Calculations with r2SCAN in VASP supply the maximum gap near the Fermi level and substitution energy of 11 zirconium-doped crystals, which the following table sets side by side.

| crystal | crystal structure | defect | max. gap near the Fermi level (eV) | substitution energy (eV) |
|---|---|---|---|---|
| Sc5GaN6 | C2/m | Zr-doped, cell of 36 atoms | 0.8 | 0.2 |
| HfTiSe4 | – | Zr-doped, sheet, cell of 36 atoms | 0.3 | 0.0 |
| YN | rock salt | Zr-doped, cell of 54 atoms | 0.6 | -0.3 |
| Al2O3 | Pbcn | Zr-doped, cell of 40 atoms | 5.1 | 2.2 |
| YScF6 | Fm-3m | Zr-doped, cell of 32 atoms | 7.0 | 3.4 |
| ScBiO3 | R3c | Zr-doped, cell of 30 atoms | 3.4 | 1.5 |
| In5AgSe4S4 | P-42m | Zr-doped, cell of 28 atoms | 0.6 | -1.1 |
| HfSn3O8 | Pmmm | Zr-doped, cell of 24 atoms | 2.5 | -5.3 |
| Ta2O5 | Cmmm | Zr-doped, cell of 28 atoms | 2.8 | 0.9 |
| Mg2TaN3 | C2/m | Zr-doped, cell of 36 atoms | 1.7 | 0.8 |
| Hf2Sn2TeS7 | Cm | Zr-doped, cell of 24 atoms | 0.3 | 0.0 |

Crystals with a larger maximum gap near the Fermi level mostly have a higher substitution energy as well. With a maximum gap near the Fermi level of 2.5 eV, Zr-doped HfSn3O8 outranks Zr-doped HfTiSe4 at 0.3 eV. Its substitution energy, however, comes out lower: -5.3 eV for Zr-doped HfSn3O8 against 0.0 eV for Zr-doped HfTiSe4. Split the table in two: 3 crystals contain hafnium and average a substitution energy of -1.8 eV, and the remaining ones average 0.9 eV. These are neutral defects, with energies given for atoms exchanged with the pure elements.